# Volume per atom, formation energy and density of crystals of space group Amm2

The following 10 crystals of space group Amm2 were calculated with PBE in GPAW 26.7.0, and the table reports their volume per atom, formation energy and density. The mean atomic mass is not a calculated result but follows directly from the chemical formula.

| crystal | volume per atom (Å³) | mean atomic mass (u) | formation energy (eV/atom) | density (g/cm³) |
|---|---|---|---|---|
| MgCoSn2H6 | 11.71 | 32.67 | 0.257 | 4.6 |
| TaNbV2O10 | 15.91 | 38.27 | -2.420 | 4.0 |
| Ti4NbW2MoSi8 | 15.00 | 60.79 | -0.352 | 6.7 |
| Ba3ZrSnPbO9 | 15.27 | 64.87 | -2.381 | 7.1 |
| Ce2Ni5Cu5 | 14.51 | 74.29 | -0.256 | 8.5 |
| CoNiCu4Sn2 | 13.86 | 76.15 | 0.004 | 9.1 |
| Ta3Nb3Si4 | 15.96 | 93.39 | -0.599 | 9.7 |
| Sc3ZrHf2FeTe2 | 21.19 | 99.35 | -0.567 | 7.8 |
| Ta3Nb3Ga4 | 16.93 | 110.05 | -0.289 | 10.8 |
| GaIn3Ag3Au | 20.42 | 116.85 | -0.031 | 9.5 |

The largest volume per atom in the table belongs to Sc3ZrHf2FeTe2 (21.19 Å³), and the smallest to MgCoSn2H6 (11.71 Å³). In general, the volume per atom rises with the mean atomic mass, though not in every case. CoNiCu4Sn2 and TaNbV2O10 run counter to this tendency. CoNiCu4Sn2 has the higher mean atomic mass of the two, 76.15 u against 38.27 u, but a smaller volume per atom, 13.86 Å³ against 15.91 Å³. For the 3 entries that contain tin, the volume per atom averages 13.61 Å³. The corresponding mean for the other entries is 17.13 Å³. These results do not indicate whether every crystal listed can be made. Some of them exist only on paper.